The effective electron mass, effective hole mass and band gap of crystals that contain silicon

Here I collect 9 crystals that contain silicon and give their effective electron mass, effective hole mass and band gap, each calculated with GLLB-SC using GPAW. For the structures themselves I relied on a prior relaxation with PBEsol.

```
crystal                electron mass (mₑ)  hole mass (mₑ)  band gap (eV)
Si4GeSn (C222_1)                    0.278             0.2            0.8
HfPtSi (half-Heusler)               0.906             0.4            1.7
SiSnC2 (R3m)                        0.328             0.4            1.9
HfSiGe4N8 (C2/m)                    0.205             0.5            2.1
Si2GeC3 (P6_3mc)                    0.470             0.7            3.2
SiGeO4 (Cmmm)                       0.384             1.4            5.4
BaSrSi2N4 (Cmc2_1)                  0.437             1.1            5.4
HfSi5N8 (I-4)                       0.434             1.7            5.6
SiGeO4 (C222_1)                     0.588             2.6            7.7
```

A larger effective hole mass usually goes with a larger band gap here. The largest effective hole mass in the table belongs to SiGeO4 (C222_1), at 2.6 mₑ, and the smallest to Si4GeSn, at 0.2 mₑ.